This table holds calculated values, not measured ones: the formation energy and density of states near the Fermi level of 6 crystals that contain tungsten, obtained with PBEsol in VASP 6.6.1.

```
crystal	structure	formation energy (eV/atom)	DOS within 0.2 eV of the Fermi level (states/eV per atom)
TiWO4	Imm2	-2.361	0.3
TiWO5	Pm	-2.503	0.1
Ta3W2	I4/mmm	-0.086	0.9
PdWGe	P4/nmm	-0.006	0.6
TaW7	P2/m	-0.046	0.4
HfW3Si4	Pmm2	-0.192	0.4
```

The density of states near the Fermi level ranges from 0.1 states/eV per atom for TiWO5 to 0.9 states/eV per atom for Ta3W2. As a tendency, the formation energy and the density of states near the Fermi level rise together in this table. Compare PdWGe with Ta3W2. Although PdWGe has the higher formation energy, -0.006 eV/atom against -0.086 eV/atom, its density of states near the Fermi level of 0.6 states/eV per atom is lower than that of Ta3W2, 0.9 states/eV per atom.